### Calculated change in volume per atom and distance to the site's neighbours of point defects in crystals that contain germanium

We report the change in volume per atom and distance to the site's neighbours of 11 point defects in crystals that contain germanium, calculated at the CHGNet 0.3.0 level with the chgnet package.

```
crystal	crystal structure	defect	change in volume (%)	mean distance to neighbours (Å)
Ge3Sn3N8	R-3m	Cr-doped, cell of 28 atoms	-0.1	1.936
Ge2SiN4	R3m	6.25% C	0.8	1.960
GeNi2O4	spinel	Cr-doped, cell of 28 atoms	0.7	2.040
Ge	diamond	1.85% N	-1.8	2.063
Si5Ge3	Cm	16.7% Al	0.5	2.501
Ti5Ge3	P6_3/mcm	5% V	-0.9	2.617
BaTiGe	P4/nmm	25% In, −1.6% biaxial strain in the (001) plane	2.0	2.854
Ti3TaSi3Ge	Pmm2	8.33% Zr, −1.2% biaxial strain in the (001) plane	1.0	2.885
Rb2GeS3	C2/m	5.56% Br	1.8	2.956
Pt2Ge	P31m	Bi-doped, cell of 54 atoms	2.8	2.992
MoGe2	Pnma	12.5% Sb	3.9	3.007
```

Values of the distance to the site's neighbours range from 1.936 Å for Cr-doped Ge3Sn3N8 to 3.007 Å for MoGe2 with 12.5% Sb. A larger change in volume per atom is, for the most part, accompanied by a larger distance to the site's neighbours. Ge2SiN4 with 6.25% C and Ti5Ge3 with 5% V run counter to this tendency. The change in volume per atom of Ge2SiN4 with 6.25% C (0.8 %) exceeds that of Ti5Ge3 with 5% V (-0.9 %), whereas the distance to the site's neighbours of Ge2SiN4 with 6.25% C (1.960 Å) is smaller than that of Ti5Ge3 with 5% V (2.617 Å).